**Band gap, effective electron mass and effective hole mass for a set of crystals that contain magnesium**

We report the band gap, effective electron mass and effective hole mass of 15 crystals that contain magnesium, calculated at the GLLB-SC level with GPAW. All structures had previously been relaxed at the PBE level. Mean atomic mass is derived from composition, not from the calculations.

| crystal | band gap (eV) | electron mass (mₑ) | mean atomic mass (u) | hole mass (mₑ) |
|---|---|---|---|---|
| MgSnPb4Se4S2 (P2/m) | 0.46 | 0.224 | 113 | 0.1 |
| Mg2CdHgTe4 (Cm) | 1.79 | 0.145 | 109 | 0.3 |
| Mg3Zn2CdHg2Te8 (C2) | 1.81 | 0.124 | 109 | 0.3 |
| MgBeCd2Te4 (Cm) | 2.27 | 0.142 | 96 | 0.3 |
| Ba2MgBr6 (P-3m1) | 5.76 | 0.458 | 86 | 3.7 |
| MgZnCd2Se4 (Pm) | 2.09 | 0.141 | 79 | 0.4 |
| MgTe (rock salt) | 1.80 | 0.259 | 76 | 0.4 |
| Mg3Cd3Te2SeS3 (P31m) | 2.12 | 0.199 | 70 | 0.6 |
| MgZnSe2 (P6_3mc) | 2.78 | 0.161 | 62 | 0.4 |
| Mg3Zn3TeSe3S2 (P31m) | 2.86 | 0.168 | 58 | 0.5 |
| MgSe (rock salt) | 3.93 | 0.329 | 52 | 0.4 |
| Mg2GeSnN4 (Pc) | 3.25 | 0.247 | 37 | 0.7 |
| MgGeN2 (R-3m) | 4.06 | 0.455 | 31 | 0.8 |
| Mg3Zn2Be3S8 (C2/m) | 2.46 | 0.754 | 30 | 0.8 |
| Mg3ZnSi4N8 (P1) | 5.72 | 0.365 | 23 | 1.5 |

The data show a tendency for effective hole mass to be larger where band gap is larger. For MgSe and Mg3Zn2Be3S8, the trend is reversed: 3.93 eV against 2.46 eV in band gap, but 0.4 mₑ against 0.8 mₑ in effective hole mass, so the effective hole mass of MgSe is smaller.

Likewise, MgBeCd2Te4 shows a larger band gap than MgTe (2.27 eV versus 1.80 eV), while its effective hole mass (0.3 mₑ) is smaller than that of MgTe (0.4 mₑ). The largest effective hole mass in the table belongs to Ba2MgBr6 (3.7 mₑ), the smallest to MgSnPb4Se4S2 (0.1 mₑ).